# Volume per atom and density of crystals of space group R-3m

For 12 crystals of space group R-3m, the table gives volume per atom and density. The values come from PBE calculations that I run in VASP.

```
crystal  volume per atom (Å³)  density (g/cm³)
Pr3MgH2                 35.78            3.473
Ge7I                    32.91            4.007
Hf4Br                   29.42            8.962
CsLi3P2                 28.63            2.085
Te2Se                   28.59            6.469
Tl2H                    23.95            9.470
Ga2Se                   22.78            5.307
ScSi                    19.39            3.128
BeCd2S3                 19.22            4.752
CaB6                    14.34            1.737
Ga2InN3                 13.58            6.038
Si2C3                   10.43            2.936
```

Sorting by density does not bring the volume per atom into any clear order in this set. Mean atomic mass divided by volume per atom gives the density. If the mass is in u and the volume in Å³, the factor 1.6605 turns it into g/cm³. Of all the crystals here, Pr3MgH2 comes out with the largest volume per atom (35.78 Å³), while Si2C3 has the smallest (10.43 Å³). PBE usually gives volumes slightly larger than measured, and so densities slightly too low.